**Calculated elastic constant C33 and mean nearest-neighbour distance of crystals of space group P4/mmm**

In a series of UPET calculations with PET-OMAD-S, the elastic constant C33 and mean nearest-neighbour distance were determined for 10 crystals of space group P4/mmm, and the table summarizes the outcome.

| crystal | C33 (GPa) | mean nearest-neighbour distance (Å) |
|---|---|---|
| Hf2SN | 450.6 | 2.41 |
| RhRe | 498.7 | 2.66 |
| Sc5GaAs6 | 170.5 | 2.69 |
| GaPt6Bi | 253.0 | 2.76 |
| Li2Mg3As2Te | 65.0 | 2.77 |
| NbRh | 349.5 | 2.77 |
| LaZnPt2 | 223.2 | 2.81 |
| NaGaTeSe | 110.1 | 2.84 |
| Cs2AgSbI6 | 30.6 | 3.15 |
| Y2InPdPb4 | 83.7 | 3.19 |

The mean nearest-neighbour distance of Y2InPdPb4, 3.19 Å, is the largest in the set, whereas that of Hf2SN, 2.41 Å, is the smallest. The elastic constant C33 and the mean nearest-neighbour distance broadly move in opposite directions, so that crystals whose elastic constant C33 is higher usually have a smaller mean nearest-neighbour distance. One pair that departs from this trend is NbRh and Sc5GaAs6. Although the elastic constant C33 of NbRh is higher (349.5 GPa compared with 170.5 GPa), its mean nearest-neighbour distance of 2.77 Å is larger than the 2.69 Å found for Sc5GaAs6.